Listed here are 9 crystals that contain ruthenium together with their minimum optical phonon frequency and Poisson's ratio. All values were obtained from MACE-MPA-0 calculations carried out in MACE.

| crystal | structure | min. optical phonon at Γ (cm⁻¹) | Poisson's ratio |
|---|---|---|---|
| NiRuSiGe | P4mm | 85 | 0.40 |
| RuGe2 | Cmce | 27 | 0.38 |
| Hf2TiRuO8 | C222 | 62 | 0.35 |
| Sr3Ru2Br2O5 | I4/mmm | -169 | 0.33 |
| Sr2RuPbO6 | P4/mmm | -117 | 0.29 |
| CoNiRu2 | Pmmm | 106 | 0.29 |
| AlGaRu2 | P4/mmm | 123 | 0.27 |
| RuSi | P2_13 | 120 | 0.25 |
| Al2CoRu | P4/mmm | 165 | 0.24 |

Values of the minimum optical phonon frequency extend from 165 cm⁻¹ in the case of Al2CoRu to -169 cm⁻¹ in the case of Sr3Ru2Br2O5. A higher Poisson's ratio tends to go with a lower minimum optical phonon frequency, although the relation is not strict. The tendency does not hold for NiRuSiGe and Sr3Ru2Br2O5: NiRuSiGe has the higher Poisson's ratio of the two, 0.40 against 0.33, but its minimum optical phonon frequency, 85 cm⁻¹, is higher than that of Sr3Ru2Br2O5, -169 cm⁻¹. The phonon table reports imaginary frequencies as negative values, and any such value indicates that the structure is not stable in this form.